## Films with (001) faces: work function and mean nearest-neighbour distance

Below are the work function and mean nearest-neighbour distance for 8 films with (001) faces, calculated with PBE as implemented in GPAW 26.7.0.

| crystal | crystal structure | film | work function (eV) | mean nearest-neighbour distance (Å) |
|---|---|---|---|---|
| Ti2O3(001) | Pnma | 8.2 Å | 3.65 | 1.9556 |
| CoGe(001) | P2_13 | 11.6 Å | 4.50 | 2.3728 |
| Cu2As(001) | P4/nmm | 17.8 Å | 4.74 | 2.5300 |
| Mo(001) | bcc | 7.9 Å | 3.94 | 2.6585 |
| ZnHg(001) | – | 8 Å, Zn at the surface | 4.08 | 2.7243 |
| Pt(001) | fcc | 13.9 Å | 5.67 | 2.7844 |
| Al2Ga(001) | I4/mmm | 5.9 Å | 4.32 | 2.9241 |
| KPb2(001) | – | 8 Å, Pb at the surface | 4.25 | 3.2215 |

Comparing the work function with the mean nearest-neighbour distance row by row, no consistent pattern shows up. Looking at the work function, the extremes are Pt(001) at 5.67 eV and Ti2O3(001) at 3.65 eV.